The mean nearest-neighbour distance, Debye temperature and longitudinal speed of sound of crystals that contain magnesium, as calculated

The following table holds calculated values of the mean nearest-neighbour distance, Debye temperature and longitudinal speed of sound for 9 crystals that contain magnesium. The calculations were done with SevenNet-l3i5 in SevenNet.

\begin{tabular}{lrrr}
\hline
crystal & mean nearest-neighbour distance (Å) & elastic Debye temperature (K) & longitudinal speed of sound (km/s) \\
\hline
Ba3Mg2ZnB3O9F3 (R3) & 1.7681 & 368.17 & 5.301 \\
MgCdW2O8 (P2) & 1.9339 & 376.82 & 5.138 \\
MgAl2O4 (spinel) & 1.9412 & 811.54 & 9.435 \\
MgZn5Cd2O8 (Pm) & 2.0211 & 342.95 & 5.447 \\
Mg2Zn4CdSnO8 (P1) & 2.0283 & 281.43 & 5.010 \\
Mg3ZnO4 (Pm-3m) & 2.1393 & 714.79 & 8.023 \\
Mg3Zn2Se2S3 (R3m) & 2.4284 & 278.73 & 4.963 \\
MgHfInC (P-6m2) & 2.4845 & 261.11 & 3.912 \\
MgPbTeSe (R3m) & 2.9487 & 190.40 & 3.270 \\
\hline
\end{tabular}

A tendency can be seen for the Debye temperature to be lower where the mean nearest-neighbour distance is larger. This does not hold for MgAl2O4 and Ba3Mg2ZnB3O9F3. The mean nearest-neighbour distance of MgAl2O4 is larger (1.9412 Å against 1.7681 Å), but its Debye temperature is higher, at 811.54 K against 368.17 K. The mean nearest-neighbour distance is largest for MgPbTeSe (2.9487 Å) and smallest for Ba3Mg2ZnB3O9F3 (1.7681 Å).